# Calculated gap between filled and empty levels and maximum atomic spin moment for point defects in crystals that contain sulfur

We report the gap between filled and empty levels and maximum atomic spin moment of 9 point defects in crystals that contain sulfur. Each value was calculated with PBE, as implemented in SIESTA 5.4.2. Structural relaxation had been carried out with r2SCAN before the present calculations.

| crystal | crystal structure | defect | gap between filled and empty levels (eV) | max. spin moment of an atom (μB) |
|---|---|---|---|---|
| CrCuS2 | R3m | Pb-doped, cell of 28 atoms | 0.4 | 3.00 |
| Mg4TeS3 | Pm | Br-doped, cell of 32 atoms | 0.1 | 0.28 |
| Ge2Se3S | C2 | 4.17% As | 0.6 | 0.69 |
| Rb4TeS | R-3m | Rb vacancy (4-fold site), cell of 23 atoms | 0.0 | 0.23 |
| Cr2S3 | R-3 | Br-doped, cell of 30 atoms | 0.0 | 3.33 |
| MgS | P6_3mc | Mg interstitial, cell of 65 atoms | 0.3 | 0.00 |
| CrAl3Cd2S8 | R-3m | S vacancy (next to 3 Al and 1 Cd), cell of 27 atoms | 0.6 | 2.90 |
| Au2SnS3 | Cc | S-on-Au antisite (site 1 of 2), cell of 36 atoms | 0.2 | 0.23 |
| HfS2 | I-42d | 10% Al | 0.0 | 0.18 |

In this table, the maximum atomic spin moment and the gap between filled and empty levels vary largely independently of each other.